## Data on crystals of space group R3m that contain phosphorus: density and lattice parameter a

This table collects calculated density and lattice parameter a for 13 crystals of space group R3m that contain phosphorus, obtained with PET-MAD-S 1.6+D3(BJ) as implemented in UPET 0.3.1. The mean atomic mass is not a result of the calculations but follows directly from the formula.

| crystal | density (g/cm³) | mean atomic mass (u) | a (Å) |
|---|---|---|---|
| Al3InP4 | 3.1 | 40.0 | 3.9290 |
| ZnGaPS | 4.2 | 49.5 | 3.8129 |
| AlInAsP | 4.3 | 61.9 | 4.0644 |
| ScInPN | 4.4 | 51.2 | 3.7374 |
| SiPbP2 | 4.6 | 74.3 | 3.7484 |
| Ga5As2P3 | 4.7 | 59.1 | 3.8942 |
| Ga7Sb4P3 | 5.1 | 76.3 | 4.1071 |
| SnPbP2 | 5.2 | 97.0 | 3.9968 |
| GePbAsP | 5.4 | 96.4 | 3.9094 |
| SnPbAsP | 5.5 | 108.0 | 4.0762 |
| SnPbSbP | 5.5 | 119.7 | 4.2442 |
| SnPbBiP | 6.3 | 141.5 | 4.3143 |
| AgBiPCl | 6.9 | 95.8 | 3.9257 |

Crystals with a larger lattice parameter a mostly have a higher mean atomic mass as well. For Al3InP4 and SiPbP2, the tendency is reversed. Although Al3InP4 has the larger lattice parameter a (3.9290 Å against 3.7484 Å), its mean atomic mass of 40.0 u is lower than that of SiPbP2, 74.3 u. Of all entries, SnPbBiP has the largest lattice parameter a (4.3143 Å) and ScInPN the smallest (3.7374 Å).